This table reports the mean nearest-neighbour distance and band gap of 9 crystals of space group Pm that contain zinc, calculated with PBE using SIESTA 5.4.2.

```
crystal         mean nearest-neighbour distance (Å)  band gap (eV)
Ba2Ca2LiMg3Zn4                                 3.05           0.00
Ba2Ca2Li3MgZn4                                 3.01           0.00
Mg5Zn5Au2                                      2.82           0.00
Zn3Ag5                                         2.77           0.00
MgZn3TeSe2S                                    2.50           0.67
ZnCdSeS                                        2.47           0.93
MgZn3SeS3                                      2.40           2.03
MgZnCd2O4                                      2.06           0.57
ZnBe3SeO3                                      1.75           0.62
```

- There is a general tendency for the mean nearest-neighbour distance to be smaller where the band gap is larger.
- Compared with MgZnCd2O4, MgZn3TeSe2S has a larger band gap (0.67 eV vs. 0.57 eV) and still a larger mean nearest-neighbour distance (2.50 Å vs. 2.06 Å), contrary to the trend.
- The 3 crystals that contain sulfur have a mean band gap of 1.21 eV, compared with 0.20 eV for the rest.